Listed below are 8 crystals of space group Cc that contain nitrogen with their minimum direct gap, density, effective electron mass and lattice parameter c. All values were calculated with PBEsol, using the unnamed plane-wave code.

```
crystal   minimum direct gap (eV)  density (g/cm³)  electron mass (mₑ)   c (Å)
SiGeN2O                      3.81             3.73                0.43  4.9905
SiSnN2O                      2.42             4.25                0.40  5.2152
HfSiN2O                      3.75             5.51                0.60  5.3423
ZrSiN2O                      3.37             3.54                2.19  5.3455
Ge2SiN4                      2.66             5.08                0.30  5.7887
Si3Ge3N8                     3.50             4.30                0.38  5.7920
SiGe5N8                      2.76             4.94                0.30  5.8992
Ge2SnN4                      0.93             6.10                0.15  6.0545
```

Crystals with a larger lattice parameter c mostly have a smaller effective electron mass. ZrSiN2O and SiGeN2O are an exception. The lattice parameter c of ZrSiN2O, 5.3455 Å, exceeds that of SiGeN2O, 4.9905 Å, yet the effective electron mass of ZrSiN2O is larger: 2.19 mₑ against 0.43 mₑ.